Table of calculated elastic constant C11, maximum zone-centre phonon frequency without LO shift and density for crystals of space group P4/nmm

The following table summarizes the elastic constant C11, maximum zone-centre phonon frequency without LO shift and density calculated for 18 crystals of space group P4/nmm, where every calculation used PET-OMat-S in UPET 0.3.1.

```
crystal   C11 (GPa)  max. phonon at Γ, no LO shift (cm⁻¹)  density (g/cm³)
CoAg2Sn      136.99                                213.84              9.6
NiAg2Sn      133.75                                186.31              9.6
MnCrP        197.43                                434.21              6.5
CoRu         392.36                                238.25             10.7
CeMgBiSb      80.64                                227.18              7.3
MgScBiSb      79.11                                242.13              6.6
NbSiP        304.46                                439.70              5.5
HfTiSi       164.88                                339.41              8.2
Co2As        234.56                                318.78              8.7
SmBiTe        87.91                                119.23              8.6
MgCuBi        79.55                                196.45              7.6
CoWAs        207.60                                326.33             12.8
ScTiSi       138.90                                312.70              3.7
ZnCr4Ga      161.76                                290.96              7.4
MnAuAs       101.93                                185.41             10.0
TaRuN        493.23                                577.87             13.5
NbSiBi       186.91                                342.79              9.2
TaNi         260.00                                232.97             13.7
```

The maximum zone-centre phonon frequency without LO shift and the elastic constant C11 tend to increase together, so that crystals whose maximum zone-centre phonon frequency without LO shift is higher mostly show a higher elastic constant C11. For HfTiSi and CoRu the tendency does not hold. With 339.41 cm⁻¹, the maximum zone-centre phonon frequency without LO shift of HfTiSi is higher than the 238.25 cm⁻¹ of CoRu, yet its elastic constant C11, 164.88 GPa, is lower than 392.36 GPa.

With maximum zone-centre phonon frequencies without LO shift of 238.25 cm⁻¹ and 242.13 cm⁻¹, CoRu and MgScBiSb are nearly alike in this respect, whereas their elastic constants C11, 392.36 GPa and 79.11 GPa, are clearly not. A mean elastic constant C11 of 79.77 GPa is found for the 3 crystals that contain magnesium, against 213.51 GPa for the remaining crystals.